### Crystals of space group P2_1/m, calculated density, minimum direct gap and volume per atom

For 13 crystals of space group P2_1/m, the density, minimum direct gap and volume per atom were calculated with r2SCAN+D3(BJ) using VASP. The results are given below.

| crystal | density (g/cm³) | minimum direct gap (eV) | volume per atom (Å³) |
|---|---|---|---|
| ScHO2 | 3.62 | 4.72 | 8.94 |
| H6C6Br3N | 2.51 | 3.74 | 13.71 |
| SbAsO4 | 4.93 | 3.97 | 14.63 |
| ZnSnO2 | 6.09 | 1.70 | 14.74 |
| TiS3 | 3.25 | 0.54 | 18.38 |
| HfS2 | 6.85 | 1.67 | 19.61 |
| HfS3 | 5.64 | 1.51 | 20.23 |
| ZrS3 | 3.75 | 1.55 | 20.78 |
| ZrSe3 | 5.69 | 0.90 | 23.95 |
| ZrSeS | 4.61 | 1.08 | 24.28 |
| SnSeS | 5.15 | 1.31 | 24.70 |
| ScSbTe2Se | 5.52 | 1.13 | 30.15 |
| BiSbTe3 | 6.98 | 0.50 | 33.96 |

Where the volume per atom is larger, the minimum direct gap is usually smaller. The tendency does not hold for SnSeS and TiS3. Although SnSeS has the larger volume per atom, 24.70 Å³ compared with 18.38 Å³, its minimum direct gap of 1.31 eV is larger than the 0.54 eV of TiS3. ScSbTe2Se and ZrSe3 form a further exception: ScSbTe2Se has the larger volume per atom (30.15 Å³ against 23.95 Å³), yet its minimum direct gap is larger than that of ZrSe3 (1.13 eV against 0.90 eV). ScHO2 shows the largest minimum direct gap, 4.72 eV, while BiSbTe3 shows the smallest minimum direct gap, 0.50 eV. The 3 crystals that contain oxygen have a mean minimum direct gap of 3.46 eV, the others one of 1.39 eV.